We calculated the work function and surface energy of 9 films with (010) faces that contain copper with PBEsol. The runs were done in Quantum ESPRESSO 7.5. The table below collects the results.

| crystal | crystal structure | film | work function (eV) | surface energy (J/m²) |
|---|---|---|---|---|
| NiCu2(010) | Immm | 8.8 Å | 4.9 | 2.2 |
| NiCu2Sn(010) | P2_1/m | 6.4 Å | 4.7 | 1.3 |
| Al5Cu3Ir(010) | Imm2 | 6.5 Å | 4.6 | 1.2 |
| Al2Cu(010) | Cmmm | 17.4 Å | 4.5 | 1.3 |
| CuAuSn2(010) | Pnnm | 3.6 Å | 4.4 | 0.7 |
| Al3Cu(010) | R-3m | 5.6 Å | 4.3 | 1.2 |
| TiAl3CuPt(010) | Amm2 | 7.4 Å | 4.2 | 2.0 |
| MgAl2Cu(010) | Cmcm | 13.8 Å | 3.7 | 1.2 |
| ScCu(010) | Cmcm | 14.8 Å | 3.5 | 1.3 |

We find no clear trend between the surface energy and the work function. NiCu2(010) has the largest work function in the table, at 4.9 eV. ScCu(010) has the smallest, at 3.5 eV.